### Crystals of two elements: band gaps

I calculated the band gaps of 12 crystals of two elements with B3PW91, running VASP 6.6.1, and set out the values in the table below. The crystal structures used here had previously been relaxed with r2SCAN+D3(BJ). The mean atomic mass in the table is not a result of the calculations. It follows directly from the chemical formula.

| crystal | mean atomic mass (u) | band gap (eV) |
|---|---|---|
| SiO2 (CdI2 type) | 20.0 | 8.72 |
| BeS (P-3m1) | 20.5 | 4.94 |
| H4C5 (P2_1/c) | 7.1 | 4.29 |
| BeSe (P-3m1) | 44.0 | 4.26 |
| SiS2 (Ibam) | 30.7 | 4.25 |
| BeTe (P-3m1) | 68.3 | 3.04 |
| SiS2 (CdI2 type) | 30.7 | 2.64 |
| SnO (Pmn2_1) | 67.4 | 2.52 |
| WS2 (R3m) | 82.7 | 2.01 |
| WSe2 (R3m) | 113.9 | 1.95 |
| SiSe2 (CdI2 type) | 62.0 | 1.50 |
| SiTe2 (Ibam) | 94.4 | 1.25 |

The band gap ranges from 1.25 eV for SiTe2 to 8.72 eV for SiO2. A higher mean atomic mass goes, in most cases, with a smaller band gap. A counterexample: BeTe (mean atomic mass 68.3 u, band gap 3.04 eV) and SiSe2 (mean atomic mass 62.0 u, band gap 1.50 eV). The mean atomic mass of BeTe is higher, yet its band gap is larger. A steady fall of the band gap appears in the series BeS 4.94 eV, BeSe 4.26 eV, BeTe 3.04 eV, in which only one element changes, moving down a group.